The table lists net spin moment per atom and density of states near the Fermi level for 9 films with (110) faces, all calculated with LDA in SIESTA.

| crystal | crystal structure | film | net moment per atom (μB) | DOS within 0.2 eV of the Fermi level (states/eV per atom) |
|---|---|---|---|---|
| MnCoNi2(110) | Pmmm | 3.9 Å | 1.43 | 1.605 |
| CoNi(110) | P4/mmm | 8.6 Å | 1.18 | 1.357 |
| Fe2RuOs(110) | – | 8 Å, Os at the surface | 1.03 | 1.298 |
| CdCoIrSi(110) | P4mm | 6.0 Å | 0.06 | 0.952 |
| Ga6Co4Cu5(110) | – | 10 Å, Co at the surface | 0.37 | 0.904 |
| AlFeRh2(110) | – | 8 Å, Fe at the surface | 0.95 | 0.744 |
| MnGa(110) | P4/mmm | 7.5 Å | 1.18 | 0.639 |
| MnZnS2(110) | P4/mmm | 9.8 Å | 1.04 | 0.434 |
| MnNiSb(110) | half-Heusler | 10.3 Å | 1.33 | 0.381 |

Sorting by density of states near the Fermi level gave no clear order in net spin moment per atom. The highest density of states near the Fermi level was found for MnCoNi2(110), at 1.605 states/eV per atom. The lowest density of states near the Fermi level was that of MnNiSb(110), at 0.381 states/eV per atom.